**On the maximum atomic spin moment, gap between filled and empty levels and distance to the site's neighbours of iron-doped crystals that contain nitrogen**

Calculations with PBEsol in VASP 6.6.1 gave the maximum atomic spin moment, gap between filled and empty levels and distance to the site's neighbours listed here for 8 iron-doped crystals that contain nitrogen.

```
crystal,crystal structure,defect,max. spin moment of an atom (μB),gap between filled and empty levels (eV),mean distance to neighbours (Å)
AlN,wurtzite,"Fe-doped, −0.5% biaxial strain in the (0001) plane, cell of 36 atoms",3.71,1.12,1.95
GaAlN2,Pmn2_1,"Fe-doped, cell of 32 atoms",3.72,1.01,1.95
GaN,zinc blende,"Fe-doped, cell of 32 atoms",3.70,0.87,1.96
Al5BN6,R3,"Fe-doped, cell of 48 atoms",3.66,0.93,1.96
ScAlN2,Cm,"Fe-doped, +1.5% biaxial strain in the (10-10) plane, cell of 36 atoms",3.57,1.06,2.00
InAlN2,P3m1,"Fe-doped, +1.6% biaxial strain in the (0001) plane, cell of 36 atoms",3.71,0.69,2.03
Mg3BN3,P6_3/mmc,"Fe-doped, cell of 42 atoms",3.26,0.00,2.06
MnN2O6,Pa-3,"Fe-doped, cell of 36 atoms",4.48,0.05,2.09
```

Of all entries, the gap between filled and empty levels was largest for Fe-doped AlN (1.12 eV) and smallest for Fe-doped Mg3BN3 (0.00 eV). Where the distance to the site's neighbours was larger, the gap between filled and empty levels was usually smaller. Fe-doped ScAlN2 and Fe-doped GaN went against this. Fe-doped ScAlN2 had the larger distance to the site's neighbours, 2.00 Å against 1.96 Å, but its gap between filled and empty levels, 1.06 eV, was larger than the 0.87 eV of Fe-doped GaN.